Exercise: density and volume per atom of crystals that contain oxygen

The table lists 11 crystals that contain oxygen together with their density and volume per atom. All values were calculated with PET-OMAD-S in UPET 0.3.1.

```json
[
  {"crystal": "HfSn3O8", "structure": "Pmmm", "density (g/cm³)": 8.4, "volume per atom (Å³)": 10.87},
  {"crystal": "TaGaO4", "structure": "I4_1/amd", "density (g/cm³)": 7.9, "volume per atom (Å³)": 11.02},
  {"crystal": "SiPbO4", "structure": "I4_1md", "density (g/cm³)": 7.5, "volume per atom (Å³)": 11.01},
  {"crystal": "RuO2", "structure": "rutile", "density (g/cm³)": 7.2, "volume per atom (Å³)": 10.29},
  {"crystal": "CdSnO3", "structure": "C2/m", "density (g/cm³)": 7.0, "volume per atom (Å³)": 13.31},
  {"crystal": "BaSrZr2O6", "structure": "I-42m", "density (g/cm³)": 5.9, "volume per atom (Å³)": 14.14},
  {"crystal": "KLaTi2O6", "structure": "P4/mmm", "density (g/cm³)": 5.2, "volume per atom (Å³)": 11.88},
  {"crystal": "WMo2O9", "structure": "Cmmm", "density (g/cm³)": 4.8, "volume per atom (Å³)": 14.96},
  {"crystal": "YAlO3", "structure": "P3m1", "density (g/cm³)": 4.6, "volume per atom (Å³)": 11.86},
  {"crystal": "Zn3P2O8", "structure": "P2_1/c", "density (g/cm³)": 4.0, "volume per atom (Å³)": 12.35},
  {"crystal": "TiSi2GeO8", "structure": "P3m1", "density (g/cm³)": 2.1, "volume per atom (Å³)": 19.62}
]
```

A tendency appears when we sort by the density. As the density becomes higher, the volume per atom mostly becomes smaller. CdSnO3 and YAlO3 run against this tendency. Although CdSnO3 has the higher density (7.0 g/cm³, compared with 4.6 g/cm³ for YAlO3), its volume per atom of 13.31 Å³ is larger than the 11.86 Å³ of YAlO3. The density of a crystal is its mean atomic mass divided by its volume per atom. For CdSnO3 the volume per atom is the larger one. Its mean atomic mass, however, is 55.8 u, compared with 32.8 u for YAlO3. This heavier mass makes CdSnO3 the denser of the two. Likewise, TaGaO4 does not follow the tendency when set beside RuO2. Its density of 7.9 g/cm³ is higher than the 7.2 g/cm³ of RuO2. Its volume per atom of 11.02 Å³ is nevertheless larger than the 10.29 Å³ of RuO2. The atoms of TaGaO4 are heavier on average, 52.4 u against 44.4 u for RuO2. This is why TaGaO4 is the denser crystal. Its larger volume per atom is not enough to change that. Density depends only on these two quantities. The density ranges from 2.1 g/cm³ for TiSi2GeO8 to 8.4 g/cm³ for HfSn3O8. So HfSn3O8 has the highest value, and TiSi2GeO8 has the lowest.